Effective electron mass and effective hole mass in crystals that contain antimony, computed values

The table lists effective electron mass and effective hole mass for 19 crystals that contain antimony, all calculated at the LDA level with Quantum ESPRESSO 7.5.

```
crystal	structure	electron mass (mₑ)	hole mass (mₑ)
Li2TaSbO6	R3	0.737	1.88
Ba6Na2BiSbO12	R-3	0.675	2.25
SbPO5	C2/c	0.671	2.63
CuSbCl4	P2/m	0.629	1.04
TaSbO5	Pm	0.486	1.99
B6Sb5P	P3m1	0.381	0.22
GaBSbP	P3m1	0.361	0.24
Al4SbAs2P	R3m	0.324	0.26
BaMg2Sb2	P-3m1	0.313	0.22
B3Sb2As	Imm2	0.297	0.22
SrMg2Sb2	P-3m1	0.291	0.23
Nb2Fe2SbAs	P-4m2	0.278	0.98
LiLaSb2O7	I-4m2	0.243	4.50
Al4Sb3As	P-43m	0.169	0.18
GaAlSb2	P-4m2	0.113	0.10
AlGaSbAs	R3m	0.081	0.11
Al2InSb2As	I-4m2	0.043	0.09
InAlSb2	P-4m2	0.041	0.08
Ga4Sb2AsP	I-4	0.032	0.08
```

Averaged over the 5 crystals that contain oxygen, the effective hole mass is 2.65 mₑ, against 0.29 mₑ for the rest. Sorting by effective electron mass puts the crystals roughly, but not strictly, in order of rising effective hole mass. B6Sb5P and LiLaSb2O7 go against this: B6Sb5P has the larger effective electron mass (0.381 mₑ against 0.243 mₑ), yet its effective hole mass is smaller, 0.22 mₑ against 4.50 mₑ. Whether each crystal can actually be made is not settled by these calculations. Some are only on paper.